For 8 sheets that contain lead, I calculated mean nearest-neighbour distance, layer spacing, energy above the bulk and band gap with LDA in CP2K, and the table collects them.

```
crystal,form,mean nearest-neighbour distance (Å),layer spacing (Å),energy above the bulk (J/m²),band gap (eV)
PbSnS2,5 layers,2.60,5.67,0.6,0.000
ZnPbTe2,2 layers,2.71,8.33,0.2,0.709
TiPbI3Cl3,2 layers,2.55,5.92,0.1,1.097
ZrPbS2F2,3 layers,2.40,7.44,1.1,0.000
Tl2GePbTe2,2 layers,2.76,12.15,0.2,0.000
SnPbO2,2 layers,2.23,4.71,0.3,1.069
GePbTeC,2 layers,2.24,8.93,0.4,0.000
PbSb2Te4,2 layers,3.06,13.65,0.3,0.362
```

Mostly, the crystals with a larger band gap show a lower energy above the bulk. SnPbO2 goes against this: its band gap is larger than that of Tl2GePbTe2 (1.069 eV against 0.000 eV), yet its energy above the bulk is higher, 0.3 J/m² against 0.2 J/m².